The 11 films that contain aluminium in the table below were treated with HSE06+D3(BJ) in VASP 6.6.1, and their calculated minimum direct gap, ionisation energy and electron affinity are listed. The geometries were taken from earlier relaxations performed with PBE.

```
crystal            crystal structure                     film  minimum direct gap (eV)  ionisation energy (eV)  electron affinity (eV)
Al4AsP3(11-20)                   R3m                    5.9 Å                     1.04                     6.0                     4.9
AlInS3(11-20)                    R3c                   12.7 Å                     2.45                     7.0                     4.6
Al5As3P2(110)                      –   10 Å, P at the surface                     1.95                     5.9                     4.4
AlAs(110)                          –  10 Å, As at the surface                     1.95                     5.8                     4.4
Al5Sb2As3(110)                     –  10 Å, Sb at the surface                     1.72                     5.2                     4.3
Al2AsP(11-20)                    R3m                    7.9 Å                     2.29                     6.0                     4.0
Al3SbAsP(11-20)                 P3m1                    8.2 Å                     1.84                     5.6                     4.0
Al3Ga2As3P2(100)                Imm2                    8.0 Å                     1.91                     5.8                     3.9
AlGa2SbAs2(11-20)               P3m1                    8.3 Å                     1.91                     5.3                     3.8
AlGaBiSb(11-20)                  R3m                    4.5 Å                     1.83                     5.1                     3.5
Al2O3(100)                      C2/m                   17.4 Å                     6.15                     8.1                     2.2
```

Broadly speaking, the minimum direct gap follows the ionisation energy: where one is higher, the other is usually larger. This tendency is not without exceptions. Al4AsP3(11-20) has a higher ionisation energy than AlGa2SbAs2(11-20) (6.0 eV against 5.3 eV), yet its minimum direct gap is smaller (1.04 eV against 1.91 eV). Of the crystals considered, Al2O3(100) has the highest ionisation energy, at 8.1 eV, whereas AlGaBiSb(11-20), at 5.1 eV, has the lowest. Crystals that contain antimony, of which there are 4, show a mean ionisation energy of 5.3 eV, against 6.4 eV for the rest of the table.